For this report, 10 crystals of space group R32 were studied. Their band gap on the k-point mesh and net spin moment per atom, as calculated with r2SCAN in VASP, are shown in the table. Before these calculations, the crystal structures were relaxed with PBE+U, which is another method. A gap below 0.1 eV counts as zero. The column with the mean atomic mass follows from the formula alone and is not a calculated result.

```
crystal      gap on the k-point mesh (eV)  net moment per atom (μB)  mean atomic mass (u)
YCo3B4O12                             1.6                      0.00                  25.0
LaV3B4O12                             0.0                      0.10                  26.3
LuCr3B4O12                            2.6                      0.45                  28.3
LuFe3B4O12                            1.6                      0.25                  28.9
Ca6ScCo3O12                           1.2                      0.00                  29.7
Sr6FeNi3O12                           0.0                      0.27                  43.2
Sr7MnIr2O12                           0.0                      0.31                  56.6
Sr7NiPt2O12                           2.1                      0.09                  57.0
SrV2Bi2O7                             1.0                      0.00                  60.0
SrFe2Bi2O7                            2.7                      0.00                  60.8
```

No clear tendency links the net spin moment per atom to the mean atomic mass in these results.